# Density of states near the Fermi level and Fermi velocity for crystals that contain magnesium

Here are density of states near the Fermi level and Fermi velocity for 8 crystals that contain magnesium. The calculations used SCAN and were carried out in GPAW. The input structures had been relaxed with PBE. The column of mean atomic mass comes from the chemical formula alone.

```
crystal,structure,DOS within 0.2 eV of the Fermi level (states/eV per atom),mean Fermi velocity (×10⁵ m/s),mean atomic mass (u)
MgPb3,P-6m2,0.475,10.973,161
LuMg,CsCl type,1.020,4.162,100
MgIn3,Cu3Au type,0.356,13.231,92
MgCuPI,P4/mmm,0.602,4.250,61
MgPd3,Cu3Au type,0.897,3.317,86
MgCuPBr,P4/mmm,0.615,4.183,50
MgAg3,Cu3Au type,0.283,12.641,87
MgPtSb,half-Heusler,0.408,8.134,114
```

Crystals with a higher density of states near the Fermi level mostly have a lower Fermi velocity. MgPb3 and MgPtSb are one exception to this. The density of states near the Fermi level of MgPb3 is higher (0.475 states/eV per atom against 0.408 states/eV per atom). Its Fermi velocity is higher (10.973 ×10⁵ m/s against 8.134 ×10⁵ m/s). The density of states near the Fermi level ranges from 0.283 states/eV per atom for MgAg3 to 1.020 states/eV per atom for LuMg.